## Minimum direct gap and formation energy of crystals that contain phosphorus from calculation

Using VASP with rVV10, we calculated the minimum direct gap and formation energy of 8 crystals that contain phosphorus, and the results are collected in the table. Unlike the other columns, the mean atomic mass comes directly from the formula, not from calculation.

```
crystal	minimum direct gap (eV)	mean atomic mass (u)	formation energy (eV/atom)
Y2PF3 (Cmmm)	0.808	44.3	-3.0322
Al4B4PN7 (Pm)	0.994	17.5	-0.8232
AlB2PN2 (Cm)	1.607	17.9	-0.5947
PH2C8SF3 (P-1)	1.608	14.5	-0.3539
GaB2P3 (Imm2)	0.875	30.7	-0.2658
Ga2PI (P3m1)	0.601	74.3	-0.2529
B2PN (P-6m2)	0.563	16.7	0.0874
AlBP2 (P-6m2)	0.483	24.9	0.3558
```

Across the table, formation energy mostly falls as minimum direct gap increases, so a larger minimum direct gap tends to mean a lower formation energy. Consider PH2C8SF3 and Y2PF3. Although the minimum direct gap of PH2C8SF3 is larger (1.608 eV against 0.808 eV), its formation energy is higher: -0.3539 eV/atom against -3.0322 eV/atom.